# Films with (110) faces that contain germanium: ionisation energy, electron affinity and band gap

The table that follows gathers 13 films with (110) faces that contain germanium together with their ionisation energy, electron affinity and band gap. The values are not measured but calculated, with r2SCAN as implemented in GPAW.

\begin{tabular}{lrrrrr}
\hline
crystal & crystal structure & film & ionisation energy (eV) & electron affinity (eV) & band gap (eV) \\
\hline
SiGeO4(110) & I4\_1md & 8.6 Å & 8.9 & 5.114 & 3.75 \\
GeO2(110) & I-42d & 5.4 Å & 8.4 & 5.361 & 2.99 \\
Ge2N2O(110) & Cmc2\_1 & 9.8 Å & 6.8 & 4.251 & 2.55 \\
Si3Ge(110) & Pmma & 6.9 Å, H-capped & 5.6 & 3.475 & 2.09 \\
SiGe(110) & Imm2 & 6.9 Å, H-capped & 4.7 & 3.300 & 1.44 \\
CdGeP2(110) & I-42d & 4.0 Å & 5.8 & 4.398 & 1.43 \\
SiGe2Sn(110) & I-42d & 8.4 Å, H-capped & 4.7 & 3.268 & 1.41 \\
GeSnSe2(110) & Cmc2\_1 & 12.5 Å & 4.9 & 3.612 & 1.28 \\
ZnCu2GeSe2S2(110) & Pmn2\_1 & 10.0 Å & 5.0 & 3.767 & 1.27 \\
Ga2GeS(110) & I-42d & 15.8 Å & 5.2 & 3.943 & 1.23 \\
Ge(110) & Ia-3 & 7.4 Å, H-capped & 4.6 & 3.745 & 0.85 \\
CdGeAs2(110) & I-42d & 8.6 Å & 5.2 & 4.407 & 0.81 \\
Mg2Ge(110) & antifluorite & 9.0 Å & 3.9 & 3.315 & 0.62 \\
\hline
\end{tabular}

There is a tendency, though not a strict one, for the band gap to increase with the ionisation energy. I note an exception in Ga2GeS(110) and SiGe(110). Although Ga2GeS(110) has a higher ionisation energy (5.2 eV) than SiGe(110) (4.7 eV), its band gap of 1.23 eV is smaller than the 1.44 eV found for SiGe(110). Averaged over the 3 crystals that contain oxygen, the band gap is 3.10 eV. For the remaining crystals the mean is 1.24 eV. The band gap ranges from 0.62 eV for Mg2Ge(110) to 3.75 eV for SiGeO4(110).